Crystals with the half-Heusler structure: band gaps

Calculated with LDA in GPAW: band gaps of 9 crystals with the half-Heusler structure. These calculations used structures already relaxed with PBEsol. The mean atomic mass is not a calculated result. It follows from the formula.

| crystal | band gap (eV) | mean atomic mass (u) |
|---|---|---|
| VNiSi | 0.0 | 46 |
| HfCoSb | 0.0 | 120 |
| ZrCoSb | 0.0 | 91 |
| ZrNiGe | 0.7 | 74 |
| HfNiSi | 0.7 | 88 |
| BaHF | 3.4 | 52 |
| MgHF | 3.9 | 15 |
| SrHF | 4.2 | 36 |
| CaHF | 4.4 | 20 |

The table shows a tendency: a larger band gap goes mostly with a lower mean atomic mass. Against the trend, HfNiSi has a larger band gap than VNiSi, 0.7 eV against 0.0 eV, and a mean atomic mass that is higher, 88 u against 46 u. Down the group the band gap shows no consistent rise or fall: MgHF 3.9 eV, CaHF 4.4 eV, SrHF 4.2 eV, BaHF 3.4 eV.